# How crystals that contain niobium compare in minimum optical phonon frequency, maximum zone-centre phonon frequency without LO shift, density and mean nearest-neighbour distance

Here are 13 crystals that contain niobium with their minimum optical phonon frequency, maximum zone-centre phonon frequency without LO shift, density and mean nearest-neighbour distance. Every value comes from a MACE-MPA-0 calculation run in MACE 0.3.16.

```
crystal,structure,min. optical phonon at Γ (cm⁻¹),"max. phonon at Γ, no LO shift (cm⁻¹)",density (g/cm³),mean nearest-neighbour distance (Å)
NbAlCo2,P4/mmm,129,318.22,7.6,2.527
NbW2,P-3m1,150,237.17,15.3,2.783
Ta3NbC4,P-6m2,93,541.02,10.8,2.127
BaNb2SnO6,P4/mmm,-36,457.14,6.3,2.234
Zr3Nb2O10,C2/m,68,587.83,6.2,2.188
SrLaNb2O6,I-42m,-76,593.02,6.3,2.167
NbSiAs,P4/nmm,121,324.38,6.6,2.632
ZrNbN2,P-6m2,170,620.02,7.7,2.241
Hf3NbO8,Pmm2,58,693.85,9.4,2.038
TiTa2NbCo8,R3m,72,343.57,10.6,2.505
Zr2Ti2NbN5,C2/m,99,531.85,6.7,2.168
TaNbC,P-3m1,59,563.60,11.4,2.196
ZrNbSi2Ge2,C2,119,327.22,6.5,2.671
```

Crystals with a higher minimum optical phonon frequency tend to have a larger mean nearest-neighbour distance as well, though not in every case. The trend does not hold for Ta3NbC4 and BaNb2SnO6. With 93 cm⁻¹ against -36 cm⁻¹, Ta3NbC4 is the one whose minimum optical phonon frequency is higher, but its mean nearest-neighbour distance is smaller (2.127 Å against 2.234 Å). Likewise, ZrNbN2 has a higher minimum optical phonon frequency than ZrNbSi2Ge2 (170 cm⁻¹ and 119 cm⁻¹ respectively), yet its mean nearest-neighbour distance is smaller: 2.241 Å, compared with 2.671 Å for ZrNbSi2Ge2. Split the table in two. The 4 crystals that contain oxygen average 4 cm⁻¹ in minimum optical phonon frequency, the others 112 cm⁻¹. Some entries in this phonon table carry a minus sign. These are imaginary frequencies, written as negative values, and they tell us that the structure is not stable in this form. Not all of these crystals are necessarily real. Calculations of this kind do not show which ones can be made, and a few exist only on paper.